## Point defects in crystals that contain silicon, gap between filled and empty levels, outward shift of the neighbours and maximum shift of a host atom

Table of gap between filled and empty levels, outward shift of the neighbours and maximum shift of a host atom for 9 point defects in crystals that contain silicon. The calculations were done in VASP with r2SCAN.

| crystal | crystal structure | defect | gap between filled and empty levels (eV) | mean outward shift of neighbours (Å) | max. shift of a host atom (Å) |
|---|---|---|---|---|---|
| SnSiO4 | Cmmm | O vacancy (4-fold site), cell of 23 atoms | 2.8 | -0.21 | 0.81 |
| Si3Ge3N8 | P-6 | Si-on-N antisite (next to 3 Si), cell of 28 atoms | 0.0 | 0.40 | 0.40 |
| SiGe5N8 | R-3m | N vacancy (next to 4 Ge), cell of 27 atoms | 0.0 | -0.02 | 0.13 |
| K3SiF7 | P4/mbm | F vacancy (3-fold site), cell of 43 atoms | 2.4 | -0.11 | 0.11 |
| Ru4SiPb3 | R3 | Pb-on-Si antisite, cell of 32 atoms | 0.0 | 0.35 | 0.41 |
| SiGeO4 | I-4 | Ge vacancy, cell of 29 atoms | 4.0 | -0.32 | 0.99 |
| Si | diamond | Si vacancy, cell of 53 atoms | 0.0 | -0.08 | 0.08 |
| Si7GeSn2 | Imm2 | Si vacancy (site 3 of 7), cell of 29 atoms | 0.0 | -0.29 | 0.42 |
| Si5GeSn2 | P-42m | Si vacancy (next to 1 Ge, 1 Si and 2 Sn), cell of 31 atoms | 0.0 | -0.17 | 0.44 |

On the whole, crystals with a larger maximum shift of a host atom have a smaller outward shift of the neighbours, though not every pair follows this. Compare the Si-on-N antisite in Si3Ge3N8 with the Si vacancy in Si: maximum shift of a host atom is 0.40 Å and 0.08 Å, outward shift of the neighbours is 0.40 Å and -0.08 Å. So the Si-on-N antisite in Si3Ge3N8 has the larger maximum shift of a host atom but the larger outward shift of the neighbours. The maximum shift of a host atom runs from 0.08 Å for the Si vacancy in Si up to 0.99 Å for the Ge vacancy in SiGeO4.